Here you find 10 crystals that contain titanium, each with its minimum optical phonon frequency and volume per atom. These numbers come from PET-OMAD-S calculations run in UPET.

```
crystal          min. optical phonon at Γ (cm⁻¹)  volume per atom (Å³)
HfTi5CN5 (P3m1)                               97                   9.8
Hf4Ti3N7 (C2/m)                              111                  10.6
Ti2WN3 (I4/mmm)                              -55                   9.5
HfTi3CN3 (R3m)                               120                  10.0
ZrTi5N6 (C2/m)                               161                   9.7
TiTaC (Imma)                                 131                  13.4
TiPtSi2 (Pm)                                  57                  15.1
Ti2VC3 (P-3m1)                               195                   9.5
TiTaW2N4 (P3m1)                              -33                  11.9
Ti3NbGe2 (I4mm)                              113                  15.9
```

The minimum optical phonon frequency is almost equal for Hf4Ti3N7 (111 cm⁻¹) and Ti3NbGe2 (113 cm⁻¹). Their volume per atom differs clearly, with 10.6 Å³ against 15.9 Å³. If you sort the crystals by minimum optical phonon frequency, the volume per atom does not rise or fall in any clear pattern.

Some of the phonon frequencies in the table may be negative. These are imaginary frequencies written with a minus sign, and they show that the structure is not stable as given.